For 9 crystals that contain cobalt I calculated the mean nearest-neighbour distance, maximum atomic spin moment and formation energy with PBEsol, using VASP, and collected the results below. The mean atomic mass column isn't a calculated result. It follows directly from the formula.

| crystal | structure | mean atomic mass (u) | mean nearest-neighbour distance (Å) | max. spin moment of an atom (μB) | formation energy (eV/atom) |
|---|---|---|---|---|---|
| Fe2CoPd5 | P4/mmm | 87.8 | 2.648 | 3.1 | -0.040 |
| SrCaCo4As4 | C2/m | 66.3 | 2.464 | 0.6 | -0.640 |
| VCo2Si | Heusler | 49.2 | 2.425 | 1.0 | -0.492 |
| FeCo4Pd | Cm | 66.3 | 2.445 | 2.5 | 0.066 |
| In2CoNi | P3m1 | 86.8 | 2.524 | 1.6 | 0.367 |
| Co3W | P6_3/mmc | 90.2 | 2.463 | 0.3 | -0.136 |
| CoAg2Sn | F-43m | 98.3 | 2.751 | 0.9 | 0.177 |
| Co6Ni2SiGe3 | Pm | 59.7 | 2.329 | 0.6 | -0.320 |
| Co2NiPd | P4/mmm | 70.7 | 2.477 | 1.7 | 0.081 |

The largest mean nearest-neighbour distance belongs to CoAg2Sn (2.751 Å), the smallest to Co6Ni2SiGe3 (2.329 Å). Crystals with a larger mean nearest-neighbour distance mostly have a higher mean atomic mass as well, though not in every case. In2CoNi and Co3W go against this. In2CoNi has the larger mean nearest-neighbour distance of the two (2.524 Å against 2.463 Å), yet its mean atomic mass is lower: 86.8 u against 90.2 u.